We compute the mean nearest-neighbour distance and density of 10 crystals that contain niobium with PET-OMAD-S, using UPET, and collect the results in the table below. The mean atomic mass column reflects the composition only and is not a result of the calculations.

```
crystal            structure  mean nearest-neighbour distance (Å)  mean atomic mass (u)  density (g/cm³)
YNbO4                   C2/c                                 1.95                    41             5.63
TiNbC                   P3m1                                 2.13                    51             6.35
Nb2Ge2SnC              I-4m2                                 2.35                    77             6.42
TiNb2Al               P4/mmm                                 2.80                    65             6.45
NbInO2                  R-3m                                 2.33                    60             6.70
NbAu3Se2S2              Cmm2                                 2.43                   113             7.15
NbPbO3      cubic perovskite                                 2.19                    70             8.74
NbWSiC                   R3m                                 2.27                    79             9.88
Nb3Au                  Pm-3n                                 2.66                   119            11.40
NbRhIr2               P4/mmm                                 2.74                   145            16.61
```

A larger mean nearest-neighbour distance mostly goes with a higher mean atomic mass in this set. TiNb2Al and NbAu3Se2S2 illustrate a departure: the mean nearest-neighbour distance is 2.80 Å for TiNb2Al and 2.43 Å for NbAu3Se2S2, but the mean atomic mass of TiNb2Al (65 u) is lower than that of NbAu3Se2S2 (113 u). The mean nearest-neighbour distance ranges from 1.95 Å for YNbO4 to 2.80 Å for TiNb2Al.